**Table of work function and surface energy: films with (11-20) faces**

The following 15 films with (11-20) faces were calculated with r2SCAN in GPAW 26.7.0, and the table reports their work function and surface energy.

```json
[
  {"crystal": "Ca2N(11-20)", "crystal structure": "R-3m", "film": "8.9 Å", "work function (eV)": 2.3, "surface energy (J/m²)": 0.9},
  {"crystal": "Y2C(11-20)", "crystal structure": "R-3m", "film": "7.1 Å", "work function (eV)": 2.8, "surface energy (J/m²)": 1.3},
  {"crystal": "Zr(11-20)", "crystal structure": "hcp", "film": "4.8 Å", "work function (eV)": 3.2, "surface energy (J/m²)": 1.7},
  {"crystal": "BaPdAs(11-20)", "crystal structure": "P-6m2", "film": "10.8 Å", "work function (eV)": 3.3, "surface energy (J/m²)": 0.8},
  {"crystal": "Nb2C(11-20)", "crystal structure": "CdI2 type", "film": "7.8 Å", "work function (eV)": 3.3, "surface energy (J/m²)": 3.1},
  {"crystal": "NbVC(11-20)", "crystal structure": "P3m1", "film": "4.5 Å", "work function (eV)": 3.5, "surface energy (J/m²)": 3.2},
  {"crystal": "V2SiC(11-20)", "crystal structure": "R-3m", "film": "5.7 Å", "work function (eV)": 3.9, "surface energy (J/m²)": 2.3},
  {"crystal": "TiMoC2(11-20)", "crystal structure": "R-3m", "film": "9.1 Å", "work function (eV)": 4.0, "surface energy (J/m²)": 3.0},
  {"crystal": "Al2In(11-20)", "crystal structure": "CdI2 type", "film": "6.0 Å", "work function (eV)": 4.2, "surface energy (J/m²)": 0.5},
  {"crystal": "Al3NiCu(11-20)", "crystal structure": "P-3m1", "film": "8.1 Å", "work function (eV)": 4.8, "surface energy (J/m²)": 1.5},
  {"crystal": "MoP(11-20)", "crystal structure": "WC type", "film": "4.8 Å", "work function (eV)": 4.8, "surface energy (J/m²)": 2.3},
  {"crystal": "PtRu(11-20)", "crystal structure": "WC type", "film": "5.5 Å", "work function (eV)": 4.9, "surface energy (J/m²)": 2.5},
  {"crystal": "AuPt(11-20)", "crystal structure": "WC type", "film": "9.7 Å", "work function (eV)": 5.2, "surface energy (J/m²)": 1.4},
  {"crystal": "MoB2(11-20)", "crystal structure": "P6/mmm", "film": "13.6 Å", "work function (eV)": 5.3, "surface energy (J/m²)": 2.2},
  {"crystal": "AlP(11-20)", "crystal structure": "NiAs type", "film": "5.4 Å", "work function (eV)": 5.7, "surface energy (J/m²)": 1.1}
]
```

Within this table, knowing the work function of a crystal gives little indication of its surface energy. The work functions range from 2.3 eV for Ca2N(11-20) to 5.7 eV for AlP(11-20). For the 3 entries that contain aluminium, the work function averages 4.9 eV. The corresponding mean for the other entries is 3.9 eV.